# Calculated band gap, electron affinity and ionisation energy of films with (100) faces

We calculated the band gap, electron affinity and ionisation energy of 7 films with (100) faces with HSE06 in VASP. The results are collected in the table below. The crystal structures were relaxed beforehand with a different method, PBE.

| crystal | crystal structure | film | band gap (eV) | electron affinity (eV) | ionisation energy (eV) |
|---|---|---|---|---|---|
| RbAlF4(100) | P4/mbm | 10.4 Å | 7.95 | 1.12 | 9.062 |
| Li3PSe4(100) | I-42m | 8.9 Å | 2.13 | 3.92 | 6.045 |
| Al2InAs2P(100) | Imm2 | 4.1 Å | 2.60 | 3.40 | 6.006 |
| Al5AsP4(100) | I-4 | 17.6 Å | 1.15 | 4.39 | 5.537 |
| AlGaInAs3(100) | Imm2 | 6.2 Å | 0.86 | 4.55 | 5.411 |
| Si3GeSn2(100) | Imm2 | 4.2 Å, H-capped | 2.06 | 3.19 | 5.253 |
| Mg6SiGe2(100) | Immm | 4.5 Å | 0.84 | 3.10 | 3.939 |

The band gap and the ionisation energy tend to rise together: a larger band gap usually goes with a higher ionisation energy. The tendency does not hold for Al2InAs2P(100) and Li3PSe4(100). For Al2InAs2P(100), the band gap is 2.60 eV and the ionisation energy is 6.006 eV. For Li3PSe4(100), they are 2.13 eV and 6.045 eV. So Al2InAs2P(100) has the larger band gap but the lower ionisation energy. Of all crystals in the table, RbAlF4(100) has the largest band gap and Mg6SiGe2(100) the smallest.